This section collects the band gap and Young's modulus of 6 crystals of space group P3m1 that contain sulfur. Every value was obtained from PBEsol calculations carried out in GPAW.

```
crystal	band gap (eV)	Young's modulus (GPa)
Ga2CS	1.1	138.3
CuAsS2	0.5	101.3
AlAgS2	1.8	94.2
CdSn2Se2S	0.0	66.2
MgHg2S3	0.3	44.1
Cd2HgTeS2	0.0	40.4
```

On the whole, the band gap follows the Young's modulus, with crystals of higher Young's modulus mostly showing a larger band gap. The trend does not hold for every pair. For Ga2CS the Young's modulus is 138.3 GPa, higher than the 94.2 GPa of AlAgS2, but the band gap of Ga2CS is 1.1 eV, which is smaller than the 1.8 eV found for AlAgS2.